## Films that contain indium: minimum direct gap and ionisation energy

Let's start with the table. It has 8 films that contain indium, and the minimum direct gap and ionisation energy for each come from calculations with PBE+D3 in SIESTA. Before these calculations, the crystal structures had already been relaxed with PBE.

| crystal | crystal structure | film | minimum direct gap (eV) | ionisation energy (eV) |
|---|---|---|---|---|
| InGaZnO4(11-20) | R3m | 8.4 Å | 1.5 | 6.074 |
| AlInO3(11-20) | R3c | 10.4 Å | 1.7 | 6.554 |
| Al2In3SbAs4(11-20) | R3m | 6.5 Å | 0.4 | 4.896 |
| AlIn4P5(100) | Imm2 | 6.2 Å | 1.0 | 5.276 |
| AlInCdO4(11-20) | R3m | 5.0 Å | 0.9 | 5.510 |
| In2Si2O7(110) | C2/m | 5.2 Å | 1.9 | 7.076 |
| Al2InN3(11-20) | P3m1 | 8.1 Å | 1.1 | 5.062 |
| Al2Ga2InSb5(11-20) | R3m | 6.7 Å | 0.4 | 4.601 |

For the minimum direct gap, the 4 crystals that contain oxygen give a mean of 1.5 eV, and all the others a mean of 0.7 eV. If you sort by minimum direct gap, you'll see that the ionisation energy mostly goes up along with it, so a larger minimum direct gap tends to come with a higher ionisation energy. Against the trend, Al2InN3(11-20) has a larger minimum direct gap than AlInCdO4(11-20), 1.1 eV against 0.9 eV, and an ionisation energy that is lower, 5.062 eV against 5.510 eV.